### Calculated values of effective electron mass and density for crystals that contain silver

The table lists the effective electron mass and density of 8 crystals that contain silver, calculated with rSCAN in VASP 6.6.1.

| crystal | electron mass (mₑ) | density (g/cm³) |
|---|---|---|
| MgAg2C2O6 (R-3) | 0.59 | 5.0 |
| AgHF2 (R-3m) | 0.56 | 4.4 |
| Ag6AsPS6 (R3) | 0.48 | 5.2 |
| Rb2InAgF6 (Fm-3m) | 0.47 | 4.8 |
| Ag6SbPS6 (R3) | 0.43 | 5.4 |
| Ag6BiPS6 (R3) | 0.43 | 5.8 |
| NbVAg2O6 (Fm-3m) | 0.34 | 6.5 |
| AlGaAg2O4 (C2/m) | 0.28 | 7.2 |

Where the density was higher, the effective electron mass was usually smaller. An exception appeared between MgAg2C2O6 and AgHF2. The density was 5.0 g/cm³ for MgAg2C2O6 and 4.4 g/cm³ for AgHF2, but the effective electron mass was 0.59 mₑ and 0.56 mₑ, so the effective electron mass of MgAg2C2O6 was larger.